### Effective hole mass, minimum direct gap and formation energy of crystals of space group R3m

The data set contains 15 crystals of space group R3m. For each, the effective hole mass, minimum direct gap and formation energy were calculated with PBE, using Quantum ESPRESSO 7.5.

\begin{tabular}{lrrr}
\hline
crystal & hole mass (mₑ) & minimum direct gap (eV) & formation energy (eV/atom) \\
\hline
Zn7Te5Se2 & 0.208 & 0.54 & -0.5066 \\
Al4SbAs2P & 0.259 & 0.58 & -0.4019 \\
CdPbSeS & 0.469 & 0.93 & -0.5154 \\
Zn5Pb2SeS6 & 0.545 & 1.09 & -0.6225 \\
GaBSbP & 0.192 & 1.09 & -0.0453 \\
LaSc2In2N5 & 0.620 & 1.31 & -0.8175 \\
Si13Ge & 0.219 & 1.34 & 0.0062 \\
HfSi6C7 & 0.799 & 1.41 & -0.1755 \\
TiSi4C5 & 0.791 & 1.45 & -0.1994 \\
Be2Cd3S5 & 0.472 & 1.58 & -0.6662 \\
Sc3AlInN5 & 0.610 & 1.67 & -1.2557 \\
B4SbAsP2 & 0.298 & 1.69 & -0.0105 \\
Mg2Zn5CdS8 & 0.646 & 1.70 & -0.9297 \\
ScZnInO4 & 1.998 & 1.77 & -2.1725 \\
Cs2HfI3Cl3 & 0.891 & 2.70 & -1.7350 \\
\hline
\end{tabular}

Of the crystals listed, ScZnInO4 has the largest effective hole mass (1.998 mₑ) and GaBSbP the smallest (0.192 mₑ). Crystals with a larger effective hole mass tend to have a larger minimum direct gap as well, although the relation is not strict. The tendency does not hold for LaSc2In2N5 and B4SbAsP2. Although the effective hole mass of LaSc2In2N5 is larger (0.620 mₑ compared with 0.298 mₑ), its minimum direct gap, 1.31 eV, is smaller than that of B4SbAsP2, 1.69 eV. Of the crystals listed, 3 contain indium. Their mean effective hole mass is 1.076 mₑ, against 0.482 mₑ for the remainder.